Below are the mean nearest-neighbour distance and Poisson's ratio of 10 elemental crystals. They come from Tersoff calculations in LAMMPS 22 Jul 2025.

```
crystal	structure	mean nearest-neighbour distance (Å)	Poisson's ratio
C	P6_3/mmc	1.54	0.035
C	diamond	1.54	0.051
C	P4_32_12	1.58	0.141
C	R-3	1.56	0.177
Ge	P4_32_12	2.50	0.229
Si	P6_3/mmc	2.35	0.274
Si	diamond	2.35	0.275
Ge	Ia-3	2.40	0.278
Si	R-3	2.37	0.308
Si	Ia-3	2.32	0.310
```

For Poisson's ratio, Si (Ia-3) stands at the top with 0.310. C (P6_3/mmc) stands at the bottom with 0.035. Poisson's ratio and mean nearest-neighbour distance mostly rise together. A higher Poisson's ratio usually comes with a larger mean nearest-neighbour distance. Compare Si (Ia-3) with Ge (P4_32_12). The Poisson's ratio of Si (Ia-3) is higher, at 0.310 against 0.229. But its mean nearest-neighbour distance is smaller, at 2.32 Å against 2.50 Å. On average, the Poisson's ratio is 0.101 for the 4 crystals that contain carbon. For the rest, it is 0.279.